## Table of c-axis phonon-limited resistivity at 300 K and maximum zone-centre phonon frequency without LO shift for crystals of space group I4/mmm that contain tungsten

This table covers 8 crystals of space group I4/mmm that contain tungsten. Listed are c-axis phonon-limited resistivity at 300 K and maximum zone-centre phonon frequency without LO shift, calculated at the r2SCAN level with the unnamed plane-wave code.

```
crystal  c-axis phonon-limited resistivity at 300 K (μΩ cm)  max. phonon at Γ, no LO shift (cm⁻¹)
Pt3W                                                     27                                   182
TaW2                                                      5                                   213
W2Mo3                                                     6                                   249
NbW2                                                      4                                   252
W2Mo                                                      6                                   257
TiW2                                                     28                                   265
WMo2                                                      6                                   267
WSi2                                                      8                                   456
```

Across these crystals, maximum zone-centre phonon frequency without LO shift and c-axis phonon-limited resistivity at 300 K vary without a clear connection. TiW2 has the highest c-axis phonon-limited resistivity at 300 K, 28 μΩ cm, and NbW2 the lowest, 4 μΩ cm. The maximum zone-centre phonon frequency without LO shift of TiW2 is 265 cm⁻¹, close to 267 cm⁻¹ for WMo2. Their c-axis phonon-limited resistivity at 300 K values, 28 μΩ cm and 6 μΩ cm, are clearly apart.